In a series of UPET 0.3.1 calculations with PET-MAD-S 1.6, the volume per atom, density and elastic constant C44 were determined for 11 crystals that contain tellurium, and the table summarizes the outcome.

| crystal | structure | volume per atom (Å³) | density (g/cm³) | C44 (GPa) |
|---|---|---|---|---|
| Al2TeC | R3m | 19.2 | 4.179 | 33.8 |
| AlInCdTe4 | I-4 | 34.3 | 5.288 | 22.4 |
| Zr4Te3SeS4 | R3m | 27.9 | 4.742 | 18.9 |
| ScZn2Te3H | P-6m2 | 20.8 | 6.376 | 18.3 |
| GeBi2Te2Se2 | R3m | 28.9 | 7.417 | 17.4 |
| Zn3CdTe4 | P3m1 | 30.1 | 5.647 | 16.9 |
| Zn3Cd3Te4Se2 | P3m1 | 29.7 | 5.603 | 14.3 |
| TlAuTe2 | I-4m2 | 30.9 | 8.812 | 12.8 |
| HgTe | P3_121 | 33.3 | 8.185 | 11.8 |
| HgCdTe2 | P3m1 | 35.4 | 6.661 | 11.3 |
| K6HgTe4 | P6_3mc | 40.2 | 3.555 | 7.9 |

- On the whole, the volume per atom is smaller where the elastic constant C44 is higher, even if not every pair of crystals follows this pattern.
- Not all crystals follow the trend, as AlInCdTe4 and Zn3Cd3Te4Se2 show. The elastic constant C44 is higher for AlInCdTe4 (22.4 GPa versus 14.3 GPa), but the volume per atom of AlInCdTe4, 34.3 Å³, is larger than that of Zn3Cd3Te4Se2, 29.7 Å³.
- Of all the crystals listed, Al2TeC shows the highest elastic constant C44 (33.8 GPa) and K6HgTe4 the lowest (7.9 GPa).